## Crystals that contain antimony: mean nearest-neighbour distance, basal-plane Drude plasma energy, product of resistivity and mean free path and density of states near the Fermi level

The table lists the mean nearest-neighbour distance, basal-plane Drude plasma energy, product of resistivity and mean free path and density of states near the Fermi level of 6 crystals that contain antimony, as calculated with PBEsol in the unnamed code.

| crystal | structure | mean nearest-neighbour distance (Å) | basal-plane Drude plasma energy (eV) | resistivity × mean free path (×10⁻¹⁶ Ω m²) | DOS within 0.2 eV of the Fermi level (states/eV per atom) |
|---|---|---|---|---|---|
| GaInSbN | R3m | 2.18 | 3.4 | 34.013 | 0.212 |
| Ag2AuSb | P-3m1 | 2.85 | 8.2 | 10.061 | 0.326 |
| SnSb | I4mm | 2.89 | 8.4 | 13.235 | 0.345 |
| In2SbP | R-3m | 2.81 | 6.7 | 10.970 | 0.468 |
| Mo2SbAs | P-6m2 | 2.58 | 4.5 | 12.320 | 0.561 |
| VSb2 | I4/mcm | 2.80 | 3.0 | 14.977 | 0.835 |

The mean nearest-neighbour distance mostly increases along with the basal-plane Drude plasma energy. GaInSbN does not follow this tendency. Compared with VSb2, it has the higher basal-plane Drude plasma energy (3.4 eV against 3.0 eV), but the smaller mean nearest-neighbour distance (2.18 Å against 2.80 Å). A mean nearest-neighbour distance of 2.89 Å is calculated for SnSb, the largest value in the table. The smallest, 2.18 Å, belongs to GaInSbN.